### Calculated shear modulus, band gap and bulk modulus: crystals of space group P6_3/mmc

Below are shear modulus, band gap and bulk modulus for 8 crystals of space group P6_3/mmc. The values were computed with rev-vdW-DF2, using CP2K 2026.2. The column of mean atomic mass follows directly from each formula.

```
crystal,shear modulus (GPa),band gap (eV),bulk modulus (GPa),mean atomic mass (u)
InTe,11.81,0.16,21,121
InSe,13.31,0.19,26,97
InS,15.93,0.55,30,73
RuS2,23.14,0.00,60,55
MoTe2,27.97,0.73,39,117
NbP,37.41,0.00,138,62
WMo3S8,42.88,0.84,63,61
WO2,68.83,1.04,130,72
```

In most cases, the higher the bulk modulus, the higher the shear modulus. Compare RuS2 and MoTe2: bulk modulus 60 GPa against 39 GPa, shear modulus 23.14 GPa against 27.97 GPa. Here the higher bulk modulus comes with a shear modulus that is lower. Shear modulus: maximum 68.83 GPa (WO2), minimum 11.81 GPa (InTe). Mean shear modulus: 13.68 GPa for the 3 crystals that contain indium, 40.05 GPa for the rest. Shear modulus decreases at every step down the group in the series InS 15.93 GPa, InSe 13.31 GPa, InTe 11.81 GPa.